This entry collects the outward shift of the neighbours, defect formation energy and maximum shift of a host atom of 7 point defects in crystals that contain titanium. The values are results of SevenNet-l3i5 calculations performed with SevenNet.

| crystal | crystal structure | defect | mean outward shift of neighbours (Å) | defect formation energy (eV) | max. shift of a host atom (Å) |
|---|---|---|---|---|---|
| La2Ti2SiO9 | C2/m | Ti vacancy (site 1 of 2), cell of 27 atoms | 0.167 | 14.078 | 0.3 |
| TiO2 | Pbcn | O vacancy, cell of 23 atoms | 0.157 | 4.918 | 0.3 |
| TiTaSi4 | F222 | Si-on-Ta antisite, cell of 48 atoms | 0.028 | 3.090 | 0.1 |
| TiTaAl3Ag | Amm2 | Ta vacancy, cell of 35 atoms | −0.050 | 0.331 | 0.2 |
| MgTiB2O6 | R-3 | Ti-on-Mg antisite, cell of 40 atoms | −0.051 | 0.683 | 0.1 |
| HfTiN | Cmmm | Ti-on-Hf antisite, cell of 24 atoms | −0.071 | −0.013 | 0.1 |
| Sr2TiRuO6 | I4/m | Ti-on-Sr antisite, cell of 30 atoms | −0.102 | 1.163 | 1.3 |

The values of outward shift of the neighbours lie between −0.102 Å, found for the Ti-on-Sr antisite in Sr2TiRuO6, and 0.167 Å, found for the Ti vacancy in La2Ti2SiO9. In general, a larger outward shift of the neighbours is accompanied by a higher defect formation energy, though the relation is not strict. Compare the Ta vacancy in TiTaAl3Ag and the Ti-on-Sr antisite in Sr2TiRuO6: the outward shift of the neighbours is larger for the Ta vacancy in TiTaAl3Ag (−0.050 Å against −0.102 Å), whereas the defect formation energy of the Ta vacancy in TiTaAl3Ag is lower (0.331 eV against 1.163 eV). This does not follow the tendency. The energies given here are for neutral defects and assume exchange of atoms with the pure elements.